## A survey of bulk modulus and effective electron mass in crystals of four elements

Using CP2K with PBE, the bulk modulus and effective electron mass were calculated for 17 crystals of four elements, and the results are gathered in the table.

```
crystal      structure  bulk modulus (GPa)  electron mass (mₑ)
AlBPN             P3m1              161.98                0.28
K2TaSbO6         Fm-3m              154.44                0.35
Na2TaNbO6         P4/m              141.47                0.43
Ba4TiSn3O12      Im-3m              129.98                0.26
Lu2InSbO6           R3              126.84                1.38
LaYSi2O7            C2              123.95                0.56
AlGa2AsP2        I-4m2               72.28                0.11
WMoPb2O8           I-4               66.67                1.21
AlIn2AsP2        I-4m2               62.37                0.06
AlGaCu2Se4       P-3m1               54.99                0.11
Cs2CdHgF6        Fm-3m               50.32                0.40
MgScS2I          I-4m2               48.85                0.97
Al2GaInSb4       I-42m               45.32                0.03
ZnHgSiS4           I-4               39.26                0.23
Cs2SrPbF6        Fm-3m               38.30                0.98
ZnHgSiSe4          I-4               32.18                0.15
SrLi3InTe4       P-43m               28.61                0.27
```

At one end of the range sits AlBPN, with a bulk modulus of 161.98 GPa. At the other end is SrLi3InTe4, with 28.61 GPa. Knowing the effective electron mass of a crystal here tells us little about its bulk modulus. Splitting the table helps here: the 6 crystals that contain oxygen average 123.89 GPa in bulk modulus, the remaining ones 57.68 GPa.